**Crystals that contain oxygen, with computed elastic constant C11, band gap and elastic constant C12**

Listed below are the elastic constant C11, band gap and elastic constant C12 of 10 crystals that contain oxygen. None of the values is taken from experiment: each was calculated with PBEsol, with the unnamed code used for the runs.

```
crystal     structure  C11 (GPa)  band gap (eV)  C12 (GPa)
ZrO2         fluorite     550.31           3.33        107
MgSiO3            R3c     471.07           5.42        157
K2NbRuO6        Fm-3m     415.64           0.00         81
Ba3Zr2HfO9      P-3m1     293.98           3.29         95
Lu3GaO6           R-3     282.85           3.74        110
La2CdSiO6         R-3     249.64           3.77        130
MgTi2O4        spinel     241.32           0.00        155
ThTeO          P4/nmm     188.91           0.00         81
Y3GaO           Pm-3m     177.38           0.00         51
In2AgAuO4       P-6m2     169.56           0.00         78
```

On the whole, a higher elastic constant C12 is accompanied by a larger band gap, though some exceptions occur. An exception to this is found in MgTi2O4 and ZrO2. The elastic constant C12 of MgTi2O4 is higher (155 GPa against 107 GPa), yet its band gap is smaller, at 0.00 eV compared with 3.33 eV. A similar elastic constant C12 does not guarantee a similar band gap. For MgSiO3 and MgTi2O4, the elastic constant C12 is 157 GPa and 155 GPa, but the band gap is 5.42 eV and 0.00 eV.

It is known that PBEsol usually gives band gaps smaller than those measured.